For 9 crystals with the cubic Laves structure, the densities of states near the Fermi level were calculated with LAK using VASP, and the values are given below. Before the values were calculated, the structures were relaxed with PBEsol. The mean atomic mass is included for reference and follows from the formula rather than from the calculations.

| crystal | mean atomic mass (u) | DOS within 0.2 eV of the Fermi level (states/eV per atom) |
|---|---|---|
| Cu2Au | 108.02 | 0.3 |
| ZrCd2 | 105.35 | 1.2 |
| ZrMo2 | 94.37 | 0.5 |
| CaPd2 | 84.31 | 0.5 |
| ZrZn2 | 73.99 | 1.2 |
| Co2Mo | 71.27 | 0.7 |
| NbCo2 | 70.26 | 1.4 |
| MgCu2 | 50.47 | 0.4 |
| CaAl2 | 31.35 | 0.4 |

The density of states near the Fermi level does not follow the mean atomic mass in any clear way here.